## Maximum atomic spin moment and density of states near the Fermi level of crystals of space group P6_3/mmc

Below you will find 6 crystals of space group P6_3/mmc, together with their maximum atomic spin moment and density of states near the Fermi level. These numbers were calculated using GPAW and r2SCAN. The mean atomic mass is included for comparison. It follows from the formula rather than from the calculations.

```
crystal,mean atomic mass (u),max. spin moment of an atom (μB),DOS within 0.2 eV of the Fermi level (states/eV per atom)
MgVN2,25.8,0.90,0.18
CoCu3,62.4,1.81,0.67
Mn3Ge,59.4,3.38,0.69
VCu3,60.4,1.93,0.86
InCo2,77.6,1.98,0.92
CoNi3,58.8,2.06,1.25
```

Of the crystals in the table, Mn3Ge has the largest maximum atomic spin moment, at 3.38 μB, and MgVN2 has the smallest, at 0.90 μB. There is a tendency here: the higher the density of states near the Fermi level, the larger the maximum atomic spin moment. It does not hold for every pair. Not every pair follows this. The maximum atomic spin moment of InCo2 (1.98 μB) is smaller than that of Mn3Ge (3.38 μB), even though InCo2 has a higher density of states near the Fermi level, 0.92 states/eV per atom against 0.69 states/eV per atom.